## Crystals that contain gallium, calculated lattice thermal conductivity at 300 K, density of states near the Fermi level, volume per atom and formation energy

The table below lists lattice thermal conductivity at 300 K, density of states near the Fermi level, volume per atom and formation energy for 6 crystals that contain gallium, calculated with r2SCAN in the unnamed plane-wave code.

```
crystal	lattice thermal conductivity at 300 K (W/(m K))	DOS within 0.2 eV of the Fermi level (states/eV per atom)	volume per atom (Å³)	formation energy (eV/atom)
GaB2Sb3 (P3m1)	43.9	0.1	21.419	0.2862
Ga3SbAsP (P3m1)	22.6	0.0	23.855	-0.3441
GaIn2SbAs2 (P3m1)	9.9	0.1	28.701	-0.2795
Ga2InSb2P (P3m1)	8.7	0.1	27.926	-0.2020
GaIn2Bi3 (I-4m2)	5.2	0.1	36.353	-0.0497
GaIn4Bi2P3 (Imm2)	2.9	0.0	29.172	-0.1830
```

Lattice thermal conductivity at 300 K generally runs against volume per atom: crystals whose volume per atom is larger mostly have a lower lattice thermal conductivity at 300 K. GaIn2SbAs2 and Ga2InSb2P do not fit this pattern. Volume per atom is larger for GaIn2SbAs2 (28.701 Å³ against 27.926 Å³), while its lattice thermal conductivity at 300 K is higher (9.9 W/(m K) against 8.7 W/(m K)). Of all entries, GaB2Sb3 shows the highest lattice thermal conductivity at 300 K and GaIn4Bi2P3 the lowest: 43.9 W/(m K) against 2.9 W/(m K).